Crystals of two elements: calculated density and volume per atom

I ran PBE+D3 calculations in ABINIT for 13 crystals of two elements, and the table gives the density and volume per atom that came out of them. The mean atomic mass is not a result of the calculations. It follows from the formula.

```
crystal	structure	mean atomic mass (u)	density (g/cm³)	volume per atom (Å³)
PtMo	WC type	145.5	16.0	15.1
TaRu	P4/mmm	141.0	15.1	15.5
PtSn	NiAs type	156.9	12.9	20.2
PbO	P4/nmm	111.6	8.8	21.0
AlRu	CsCl type	64.0	8.1	13.1
ZrN	rock salt	52.6	7.3	11.9
LaN	P4/nmm	76.5	7.1	17.9
SnSe2	CdI2 type	92.2	5.7	26.7
ZnO	wurtzite	40.7	5.6	12.2
CrB2	P6/mmm	24.5	5.4	7.5
MoS2	P-3m1	53.4	5.1	17.5
TiSi2	Cmcm	34.7	4.2	13.8
LiO	P4/mmm	11.5	2.7	7.2
```

As a tendency, the mean atomic mass and the volume per atom rise together in this table. Compare PtMo with LaN. Although PtMo has the higher mean atomic mass, 145.5 u against 76.5 u, its volume per atom of 15.1 Å³ is smaller than that of LaN, 17.9 Å³. Of all the crystals here, SnSe2 has the largest volume per atom (26.7 Å³), while LiO has the smallest (7.2 Å³).